# Calculated band gap, electron affinity and ionisation energy of films with (11-20) faces that contain phosphorus

The table below lists the band gap, electron affinity and ionisation energy of 7 films with (11-20) faces that contain phosphorus, as calculated with PBEsol+D3(BJ) in GPAW. The underlying structures are those obtained from an earlier relaxation with PBEsol.

| crystal | crystal structure | film | band gap (eV) | electron affinity (eV) | ionisation energy (eV) |
|---|---|---|---|---|---|
| Al2GaAsP2(11-20) | P3m1 | 5.9 Å | 0.3 | 5.06 | 5.378 |
| GaInP2(11-20) | R3m | 6.0 Å | 0.5 | 4.87 | 5.328 |
| AgBiPI(11-20) | R3m | 8.1 Å | 0.7 | 4.20 | 4.919 |
| In4AsP3(11-20) | – | 10 Å, As at the surface | 1.0 | 4.09 | 5.051 |
| In20Sb2As3P15(11-20) | – | 10 Å, Sb at the surface | 0.9 | 4.04 | 4.964 |
| AlGaSbP(11-20) | P3m1 | 8.2 Å | 1.2 | 3.90 | 5.087 |
| AlGaPN(11-20) | P3m1 | 3.5 Å | 2.5 | 3.17 | 5.678 |

The band gap is largest for AlGaPN(11-20), with 2.5 eV, and smallest for Al2GaAsP2(11-20), with 0.3 eV. As a rule, those crystals whose electron affinity is larger have a band gap that is smaller. Not every pair follows the trend. In4AsP3(11-20), whose electron affinity is larger than that of In20Sb2As3P15(11-20) (4.09 eV versus 4.04 eV), has a band gap of 1.0 eV, which is larger than the 0.9 eV found for In20Sb2As3P15(11-20).